**Results for point defects in crystals that contain aluminium, distance to the site's neighbours and change in volume per atom**

This table covers 10 point defects in crystals that contain aluminium. For each, the distance to the site's neighbours and change in volume per atom were computed with PET-OMat-S. UPET was used.

```
crystal    crystal structure                      defect  mean distance to neighbours (Å)  change in volume (%)
AlWN2                   P3m1                      25% Co                           1.9060                  0.25
Zn3Al2S6                  R3                     4.17% P                           2.3109                  1.02
Al3Ga4As7                R3m   P-doped, cell of 42 atoms                           2.4134                 -0.62
AlGa5As6                P3m1  Si-doped, cell of 36 atoms                           2.4258                 -0.05
AlGa4P5                I-4m2                      10% Ge                           2.4518                  1.71
Al3Rh             Cu3Au type  Ni-doped, cell of 32 atoms                           2.7181                 -0.51
AlPt                   P2_13  Sn-doped, cell of 32 atoms                           2.7329                  1.88
AlIn2Sb3                  Cm                    12.5% Ti                           2.7402                 -1.09
BaAl2In2                Imm2                      25% Si                           2.8042                 -0.74
Al5CuAg4               P-6m2                    8.33% Cd                           2.9165                  1.09
```

The distance to the site's neighbours ranges from 1.9060 Å for AlWN2 with 25% Co to 2.9165 Å for Al5CuAg4 with 8.33% Cd. The distance to the site's neighbours and the change in volume per atom are not related in any clear way here. Sn-doped AlPt and AlIn2Sb3 with 12.5% Ti have nearly the same distance to the site's neighbours: 2.7329 Å and 2.7402 Å. Their change in volume per atom differs clearly, 1.88 % against -1.09 %.